### Table of volume per atom, density of states near the Fermi level and formation energy for crystals of two elements

Calculations with PBE in VASP 6.6.1 gave the volume per atom, density of states near the Fermi level and formation energy listed here for 10 crystals of two elements.

```
crystal   structure  volume per atom (Å³)  DOS within 0.2 eV of the Fermi level (states/eV per atom)  formation energy (eV/atom)
ZrAl3    Cu3Au type                  17.3                                                      0.451                      -0.468
InSe      rock salt                  26.0                                                      0.521                      -0.437
MgAg      CsCl type                  18.5                                                      0.288                      -0.254
PdSb       P6_3/mmc                  25.3                                                      0.690                      -0.169
ZnAg      CsCl type                  16.1                                                      0.250                      -0.043
PtRh         P4/mmm                  14.8                                                      1.839                      -0.015
MnPd      NiAs type                  15.3                                                      0.666                      -0.015
Cu2Sb        P4/nmm                  16.7                                                      0.316                       0.013
TiCu      NiAs type                  16.5                                                      1.506                       0.341
PdRu      CsCl type                  14.7                                                      1.137                       0.510
```

The formation energy ranged from -0.468 eV/atom for ZrAl3 to 0.510 eV/atom for PdRu. Crystals with a higher formation energy mostly had a smaller volume per atom.

A counterexample was TiCu compared with PtRh. Its formation energy of 0.341 eV/atom exceeded the -0.015 eV/atom of PtRh, but its volume per atom of 16.5 Å³ was larger than the 14.8 Å³ of PtRh. The tendency also failed for PdSb and ZrAl3. Here PdSb was the crystal with the higher formation energy, -0.169 eV/atom compared with -0.468 eV/atom, and still its volume per atom was larger than that of ZrAl3: 25.3 Å³ against 17.3 Å³.